Let's look at 12 crystals of space group P3m1. We use UPET with PET-OMat-S to calculate their elastic constant C44, mean nearest-neighbour distance, Poisson's ratio and density, and the table sums them up.

\begin{tabular}{lrrrr}
\hline
crystal & C44 (GPa) & mean nearest-neighbour distance (Å) & Poisson's ratio & density (g/cm³) \\
\hline
Li18Si3Sn5 & 18 & 2.68 & 0.229 & 2.93 \\
B3PN2 & 201 & 1.63 & 0.191 & 3.27 \\
InAlSb2 & 18 & 2.75 & 0.280 & 4.81 \\
HgCdTe2 & 11 & 2.88 & 0.317 & 6.43 \\
AlCoCu2 & 61 & 2.50 & 0.318 & 7.22 \\
Ta3NbAl8 & 70 & 2.67 & 0.266 & 7.44 \\
ZrNb3C2N2 & 101 & 2.24 & 0.286 & 7.65 \\
Al2RhIr & 21 & 2.53 & 0.349 & 9.84 \\
HfMo2CN2 & 60 & 2.18 & 0.359 & 10.48 \\
TiNbCo8W2 & 74 & 2.46 & 0.298 & 11.10 \\
NbCrW2N4 & 151 & 2.15 & 0.260 & 11.70 \\
HfTaCrN3 & 160 & 2.15 & 0.301 & 12.16 \\
\hline
\end{tabular}

Of all these crystals, HgCdTe2 shows the lowest elastic constant C44 at 11 GPa, while B3PN2 reaches 201 GPa, the highest elastic constant C44 here. When the elastic constant C44 goes up, the mean nearest-neighbour distance mostly goes down.

Not every pair follows it. Ta3NbAl8 has an elastic constant C44 of 70 GPa and HfMo2CN2 one of 60 GPa, but the mean nearest-neighbour distance of Ta3NbAl8 is 2.67 Å, which is larger than the 2.18 Å of HfMo2CN2. Averaging the elastic constant C44 over the 5 crystals that contain nitrogen gives 135 GPa. Over the remaining crystals it gives 39 GPa.